### Electron affinity and minimum direct gap of films that contain antimony: calculated values

For 14 films that contain antimony, the electron affinity and minimum direct gap were computed with LDA in GPAW 26.7.0, and the results appear in the table. All crystal structures had been relaxed beforehand using r2SCAN.

| crystal | crystal structure | film | electron affinity (eV) | minimum direct gap (eV) |
|---|---|---|---|---|
| Ga3Sb2P(100) | Imm2 | 8.3 Å | 4.2 | 0.93 |
| Li2InSbSe4(100) | I-4m2 | 5.6 Å | 4.3 | 0.79 |
| SbAs(11-20) | R3m | 10.1 Å | 4.6 | 0.18 |
| InSb(110) | zinc blende | 13.9 Å | 4.1 | 0.44 |
| BSbO4(100) | I-4 | 7.2 Å | 4.1 | 2.79 |
| CdSb(001) | Pbca | 8.5 Å | 4.0 | 0.75 |
| Ga3In3Sb2As4(010) | Cm | 19.2 Å | 4.4 | 0.22 |
| AlGaSbAs(11-20) | R3m | 6.3 Å | 4.9 | 0.29 |
| Al3SbAs2(110) | – | 12 Å, Sb at the surface | 4.3 | 0.95 |
| AlGa2Sb2As(11-20) | P3m1 | 4.2 Å | 4.0 | 1.47 |
| AlIn2Sb3(11-20) | P3m1 | 4.5 Å | 3.8 | 1.39 |
| Al2InSb3(010) | Imm2 | 20.0 Å | 4.1 | 0.90 |
| Ga3Sb2As(100) | I-4m2 | 8.5 Å | 4.4 | 0.40 |
| AlGa2SbAs2(11-20) | P3m1 | 6.2 Å | 5.0 | 0.36 |

- The minimum direct gap ranged from 0.18 eV for SbAs(11-20) to 2.79 eV for BSbO4(100).
- Where the minimum direct gap was larger, the electron affinity was usually smaller.
- Not every pair followed this tendency. Al3SbAs2(110) had the larger minimum direct gap (0.95 eV against 0.75 eV for CdSb(001)), yet its electron affinity was larger: 4.3 eV against 4.0 eV.